### The longitudinal speed of sound, mean nearest-neighbour distance, Poisson's ratio and transverse speed of sound of crystals of space group Amm2, calculated

The table gives longitudinal speed of sound, mean nearest-neighbour distance, Poisson's ratio and transverse speed of sound for 8 crystals of space group Amm2, calculated with MACE-MPA-0 in MACE 0.3.16.

<table>
<tr><th>crystal</th><th>longitudinal speed of sound (km/s)</th><th>mean nearest-neighbour distance (Å)</th><th>Poisson's ratio</th><th>transverse speed of sound (km/s)</th></tr>
<tr><td>MgZn2CdO4</td><td>5.20</td><td>2.0164</td><td>0.373</td><td>2.34</td></tr>
<tr><td>TiNi5Si2B</td><td>6.23</td><td>2.2199</td><td>0.355</td><td>2.95</td></tr>
<tr><td>GaIn3BiAs3</td><td>3.28</td><td>2.6815</td><td>0.344</td><td>1.60</td></tr>
<tr><td>SrY4PbO8</td><td>5.06</td><td>2.2958</td><td>0.340</td><td>2.49</td></tr>
<tr><td>Ni3Cu3Sn2</td><td>4.62</td><td>2.5715</td><td>0.333</td><td>2.31</td></tr>
<tr><td>ScZr2Ru3P3</td><td>6.73</td><td>2.5473</td><td>0.321</td><td>3.46</td></tr>
<tr><td>Fe3NiPdPt</td><td>5.01</td><td>2.6155</td><td>0.315</td><td>2.60</td></tr>
<tr><td>BaSrTa2O6</td><td>4.85</td><td>2.1916</td><td>0.307</td><td>2.56</td></tr>
</table>

The tendency is for the transverse speed of sound to be higher in crystals whose longitudinal speed of sound is higher. One exception: MgZn2CdO4 has a higher longitudinal speed of sound than Fe3NiPdPt, 5.20 km/s against 5.01 km/s, but a lower transverse speed of sound, 2.34 km/s against 2.60 km/s. Of the crystals listed, ScZr2Ru3P3 has the highest transverse speed of sound (3.46 km/s). The lowest belongs to GaIn3BiAs3 (1.60 km/s).